Maximum atomic spin moment, gap between filled and empty levels and defect formation energy across point defects in crystals that contain scandium

Using ABINIT with PBE, we obtained the maximum atomic spin moment, gap between filled and empty levels and defect formation energy of 7 point defects in crystals that contain scandium, listed in the table below.

```
crystal     crystal structure                                                                  defect  max. spin moment of an atom (μB)  gap between filled and empty levels (eV)  defect formation energy (eV)
Sc3AlIn2N6               P3m1                              In vacancy (site 2 of 2), cell of 35 atoms                               0.7                                      0.17                           6.0
ScAlGa2O6                  Cm                              Ga vacancy (site 2 of 2), cell of 29 atoms                               0.6                                      0.27                           8.5
ScAlSb2                   R3m                                            Al vacancy, cell of 27 atoms                               0.1                                      0.00                           2.8
ScAlGaN3                 P3m1                                        N interstitial, cell of 37 atoms                               0.5                                      0.57                           2.6
YSc2InN4                I-4m2                                        N interstitial, cell of 33 atoms                               0.3                                      0.00                           2.6
ScN                 rock salt                                            Sc vacancy, cell of 31 atoms                               0.1                                      0.00                           9.2
ScAlMgO4                  R3m  Mg vacancy, +0.5% biaxial strain in the (0001) plane, cell of 27 atoms                               0.3                                      0.03                           8.6
```

In most pairs of crystals, the one with the larger maximum atomic spin moment also has the larger gap between filled and empty levels. An exception appears between the In vacancy in Sc3AlIn2N6 (maximum atomic spin moment 0.7 μB, gap between filled and empty levels 0.17 eV) and the N interstitial in ScAlGaN3 (maximum atomic spin moment 0.5 μB, gap between filled and empty levels 0.57 eV). The maximum atomic spin moment is larger for the In vacancy in Sc3AlIn2N6, but its gap between filled and empty levels is smaller. The defects are neutral, and their energies are for atoms exchanged with the pure elements.